We have now calculated the bulk modulus and Young's modulus for 16 crystals of four elements, using SevenNet-l3i5+D3(BJ) in SevenNet 0.13.0, and the results are collected in the table. The mean atomic mass is not a calculated result. It follows directly from the formula.

```
crystal      structure  bulk modulus (GPa)  mean atomic mass (u)  Young's modulus (GPa)
In6Te3Se2S          Cm               21.39                   105                   27.4
Hf2SnSe4S2          Cm               34.03                    95                   48.7
Bi2TeSeS           R3m               37.07                   131                   44.4
MgHgTeSe           R3m               41.60                   108                   32.0
BiSb3Te4Se2         Pm               43.27                   124                   42.8
Mg8TeSeS6           Cm               54.70                    37                   43.9
Ga5SbAs2P2        Imm2               67.44                    68                   77.7
Mg2GeSnO6           Cc               88.81                    34                   96.8
Sr2ScBiO6       P4/mmm              125.08                    53                  171.9
LaYTa2O8            P2              139.43                    60                  165.1
ScGaCu2O4         C2/m              147.01                    38                  125.1
Zr2NiPtGe2       P-4m2              151.33                    97                  114.5
AlInCu2O4         C2/m              156.93                    42                  140.7
Ca2TiMnO6       P4/mmm              167.63                    28                  236.6
KNaTa2O6        P4/mmm              194.05                    52                  273.1
HfZn2SiO6           R3              217.76                    43                  254.9
```

On the whole, the Young's modulus follows the bulk modulus upward, although some crystals may not fit the trend. A case that breaks the pattern is BiSb3Te4Se2 next to Hf2SnSe4S2. Its bulk modulus is higher, 43.27 GPa compared with 34.03 GPa, and still its Young's modulus is lower, 42.8 GPa compared with 48.7 GPa. Averaged over the 8 crystals that contain oxygen, the Young's modulus is 183.0 GPa. The other crystals average 53.9 GPa.